None of the values in this table are measured. The volume per atom and density of these 12 crystals that contain zirconium come from PBEsol calculations carried out in Quantum ESPRESSO. The mean atomic mass in the table is not a calculated result. It follows directly from the chemical formula.

| crystal | volume per atom (Å³) | mean atomic mass (u) | density (g/cm³) |
|---|---|---|---|
| ZrTiH4 (P4/mmm) | 8.0 | 24 | 4.97 |
| ZrTiN2 (Cmmm) | 10.6 | 42 | 6.55 |
| Zr3NbO8 (P-4m2) | 10.9 | 41 | 6.29 |
| ZrNbCN (P3m1) | 11.4 | 53 | 7.66 |
| Zr5HfN6 (P-6m2) | 11.7 | 60 | 8.49 |
| ZrHf4C4N (Imm2) | 12.2 | 87 | 11.82 |
| ZrHfO4 (Pmmm) | 12.5 | 56 | 7.39 |
| La2ZrNiO6 (P4/mmm) | 12.7 | 52 | 6.84 |
| Zr3Ti5N4 (Amm2) | 13.4 | 47 | 5.87 |
| ZrTeO4 (Cmmm) | 13.5 | 47 | 5.79 |
| Sr3Zr2Nb2O12 (R-3m) | 13.9 | 43 | 5.18 |
| ZrHf2NiSi4 (Pm) | 15.9 | 77 | 8.07 |

On the whole, mean atomic mass and density move in the same direction here. Crystals with a higher mean atomic mass mostly show a higher density. The tendency does not hold everywhere. Take ZrTeO4 and ZrTiN2: ZrTeO4 has the higher mean atomic mass, 47 u against 42 u, but its density of 5.79 g/cm³ is lower than the 6.55 g/cm³ of ZrTiN2.

The comparison of ZrTeO4 and ZrTiN2 shows that mass alone does not set the density. ZrTeO4 has the heavier atoms, yet its volume per atom of 13.5 Å³ exceeds the 10.6 Å³ of ZrTiN2 by enough to make ZrTeO4 the less dense crystal. The highest density in the table belongs to ZrHf4C4N, at 11.82 g/cm³, and the lowest to ZrTiH4, at 4.97 g/cm³.